# Point defects in crystals that contain germanium: gap between filled and empty levels and maximum atomic spin moment

For each of 7 point defects in crystals that contain germanium, the table shows the gap between filled and empty levels and maximum atomic spin moment. These figures were computed with rSCAN, using GPAW. The structures were relaxed with a different method, PBE, before these calculations.

| crystal | crystal structure | defect | gap between filled and empty levels (eV) | max. spin moment of an atom (μB) |
|---|---|---|---|---|
| Si3Ge3N8 | C2 | N vacancy (site 1 of 4), cell of 27 atoms | 0.29 | 0.17 |
| Hf2GeO6 | C222 | 16.7% N | 0.94 | 0.29 |
| GeAsSe | – | Ge-on-As antisite, sheet, cell of 24 atoms | 0.73 | 0.16 |
| GeI2 | – | I vacancy, sheet, cell of 35 atoms | 0.58 | 0.06 |
| Si5Ge8Sn3 | Cm | Sn vacancy (site 2 of 3), cell of 31 atoms | 0.00 | 0.01 |
| Ge3N4 | I-43d | C-doped, cell of 28 atoms | 1.55 | 0.27 |
| Si3Ge4Sn | R3m | Ge vacancy (site 8 of 8), cell of 47 atoms | 0.00 | 0.00 |

- There is a broad trend in the table. A larger gap between filled and empty levels tends to go with a larger maximum atomic spin moment, though not in every case.
- Compare the Ge-on-As antisite in GeAsSe with the N vacancy in Si3Ge3N8. With 0.73 eV against 0.29 eV, the Ge-on-As antisite in GeAsSe has the larger gap between filled and empty levels. Its maximum atomic spin moment, however, is smaller, at 0.16 μB against 0.17 μB.
- Splitting the table helps here. The 3 crystals that contain silicon have a mean gap between filled and empty levels of 0.10 eV, the others one of 0.95 eV.